## Table of in-plane Young's modulus, mean nearest-neighbour distance and minimum direct gap for single layers

For 16 single layers, I computed the in-plane Young's modulus, mean nearest-neighbour distance and minimum direct gap with the unnamed plane-wave code at the PBEsol level, and the results are collected in the following table.

| crystal | in-plane Young's modulus (N/m) | mean nearest-neighbour distance (Å) | minimum direct gap (eV) |
|---|---|---|---|
| Hf4BrN4Cl3 | 149 | 2.2808 | 2.05 |
| Sn4BrN4Cl3 | 123 | 2.2911 | 1.60 |
| MgTiO3 | 103 | 1.9042 | 3.54 |
| MoTeSe | 101 | 2.5745 | 1.38 |
| Sc2In2Te2SeS3 | 81 | 2.6202 | 0.25 |
| Hf3SeS5 | 78 | 2.5378 | 1.03 |
| Hf2SeS3 | 77 | 2.5468 | 0.80 |
| Zr3SeS5 | 73 | 2.5550 | 0.96 |
| Zr2SeS3 | 72 | 2.5631 | 0.74 |
| ZrTiP2Cl2 | 60 | 2.4630 | 1.52 |
| ZrHfP2Cl2 | 59 | 2.5485 | 1.98 |
| GeTe | 49 | 2.6969 | 0.78 |
| Pb2SeS | 49 | 2.7256 | 1.26 |
| NaLuAsCl | 48 | 2.7671 | 0.89 |
| GeSe | 45 | 2.5008 | 0.90 |
| SnPbO2 | 26 | 2.2094 | 2.43 |

Crystals with a larger mean nearest-neighbour distance mostly have a smaller minimum direct gap. Compared with Hf2SeS3, Pb2SeS has a larger mean nearest-neighbour distance, 2.7256 Å against 2.5468 Å. Its minimum direct gap, however, is larger: 1.26 eV for Pb2SeS and 0.80 eV for Hf2SeS3. The mean nearest-neighbour distance is largest for NaLuAsCl and smallest for MgTiO3, with values of 2.7671 Å and 1.9042 Å.